Using r2SCAN+rVV10 as implemented in the unnamed plane-wave code, the mean nearest-neighbour distance, shear modulus and density were calculated for 10 crystals of space group C2/m. The results are shown below.

| crystal | mean nearest-neighbour distance (Å) | shear modulus (GPa) | density (g/cm³) |
|---|---|---|---|
| MnI2 | 2.8939 | 11 | 5.1 |
| GePb3Se4 | 2.6532 | 12 | 7.0 |
| PbSe | 2.8030 | 12 | 7.5 |
| PbSbS2Br | 2.7153 | 13 | 5.6 |
| SnPb3Se4 | 2.7469 | 13 | 7.1 |
| La2GeI2 | 3.1678 | 14 | 5.4 |
| VSnSe4 | 2.5678 | 16 | 5.7 |
| HfPt3Se8 | 2.5292 | 19 | 8.4 |
| MgCdH4O4 | 1.2064 | 35 | 3.9 |
| Ba2LaNbO6 | 2.1744 | 43 | 6.2 |

If we order the crystals by shear modulus, the mean nearest-neighbour distance mostly falls along the list. A case that runs against it is La2GeI2, whose shear modulus of 14 GPa exceeds the 12 GPa of GePb3Se4, while its mean nearest-neighbour distance of 3.1678 Å is larger than the value for GePb3Se4, 2.6532 Å. The 4 crystals that contain lead have a mean shear modulus of 12 GPa. The others have a mean of 23 GPa.